Computed work function and surface energy of films with (110) faces that contain ruthenium

The following table summarizes calculated work function and surface energy for 14 films with (110) faces that contain ruthenium. The calculations employed r2SCAN as implemented in VASP.

```
crystal       crystal structure    film  work function (eV)  surface energy (J/m²)
Ta5RuW4(110)             P4/mmm   4.5 Å                4.63                  3.030
Ru(110)                     fcc   4.0 Å                4.36                  2.948
TiAlRu2(110)             P4/mmm   8.5 Å                4.58                  2.586
TaNbRu2(110)             P4/mmm   6.4 Å                4.62                  2.538
AlRu(110)             CsCl type  16.8 Å                4.77                  2.474
RuMoSi(110)        half-Heusler   4.1 Å                4.33                  2.466
Nb2PtRu(110)             P4/mmm   8.1 Å                4.53                  2.461
VRu(110)              CsCl type   8.4 Å                4.69                  2.435
TiNbRu2(110)            Heusler   6.6 Å                4.55                  2.333
NiPtRu2(110)               Pmmm   4.3 Å                5.31                  2.031
NbRuSb(110)        half-Heusler  10.9 Å                4.16                  1.978
Al2Ru(110)               I4/mmm  13.4 Å                4.45                  1.940
RuGe(110)             CsCl type   8.5 Å                4.74                  1.391
AlCuRu(110)        half-Heusler   4.0 Å                4.24                  1.385
```

The present results reveal no clear association between surface energy and work function.